Below are 9 crystals of space group Pm with their transverse speed of sound and Poisson's ratio. All values were calculated with PET-OMAD-S using UPET.

```
crystal       transverse speed of sound (km/s)  Poisson's ratio
Cd3HgTe3S                                 1.45           0.3628
Ba4I7Cl                                   1.20           0.3383
HfTi2VSi8                                 4.15           0.2238
HfTi2TaSi8                                3.76           0.2317
Si6GeSn2PbC6                              2.97           0.2936
GaInSeS                                   1.93           0.2264
LaLu4Sc3S12                               2.13           0.3299
Hf2GeN4                                   1.94           0.3987
HfTi2NbSi8                                4.07           0.2249
```

- The highest Poisson's ratio in the table belongs to Hf2GeN4 (0.3987), the lowest to HfTi2VSi8 (0.2238).
- Poisson's ratio and transverse speed of sound tend to move in opposite directions in this table.
- Si6GeSn2PbC6 and GaInSeS do not fit. The Poisson's ratio is higher for Si6GeSn2PbC6 (0.2936 against 0.2264), while the transverse speed of sound of Si6GeSn2PbC6 is higher (2.97 km/s against 1.93 km/s).
- Hf2GeN4 has a higher Poisson's ratio than Ba4I7Cl (0.3987 against 0.3383), yet a higher transverse speed of sound (1.94 km/s against 1.20 km/s). This pair is a further exception.
- In the series HfTi2VSi8 0.2238, HfTi2NbSi8 0.2249, HfTi2TaSi8 0.2317, the Poisson's ratio increases at every step down the group.